In VASP, with PBEsol, the distance to the site's neighbours and change in volume per atom were calculated for 15 point defects in crystals that contain nickel, and the table reports the results.

```
crystal     crystal structure                                             defect  mean distance to neighbours (Å)  change in volume (%)
TiNi2O4                spinel                                             25% Al                            1.811                  -1.9
Na2NiO2                  Immm  14.3% Al, −0.5% biaxial strain in the (100) plane                            1.824                   0.9
MgNi4O8                  R-3m                         Co-doped, cell of 26 atoms                            1.908                  -1.5
LuNi2B2C               I4/mmm                                             25% Cu                            2.133                   1.6
NiSi2                fluorite                         Mo-doped, cell of 48 atoms                            2.437                   1.3
Ni                        fcc                         Zn-doped, cell of 27 atoms                            2.468                   0.7
Fe3CoNi8                 Pmmm                                           12.5% Al                            2.500                   2.3
Al4CoNi3               P4/mmm                         Rh-doped, cell of 32 atoms                            2.513                   1.2
HfNiSi2                Pmn2_1                                             25% Pd                            2.518                   2.7
FeNi4Pt                  P3m1                                           6.25% Li                            2.556                   0.1
CoNi3Si4               Pmn2_1                                           16.7% Ag                            2.605                   4.6
NiPd                     R-3m                                           6.25% Co                            2.610                   0.1
Ni2Si                    Pnma                                           12.5% Au                            2.654                   6.8
Al4CoNiPt2               Amm2    25% Cu, +1.5% biaxial strain in the (001) plane                            2.735                  -1.1
ZrNi2             cubic Laves                                           12.5% Ti                            2.835                  -1.3
```

The change in volume per atom ranges from -1.9 % for TiNi2O4 with 25% Al to 6.8 % for Ni2Si with 12.5% Au. The change in volume per atom gives no clear indication of the distance to the site's neighbours here. Averaged over the 4 crystals that contain silicon, the change in volume per atom comes to 3.9 %. For the others the mean is 0.1 %.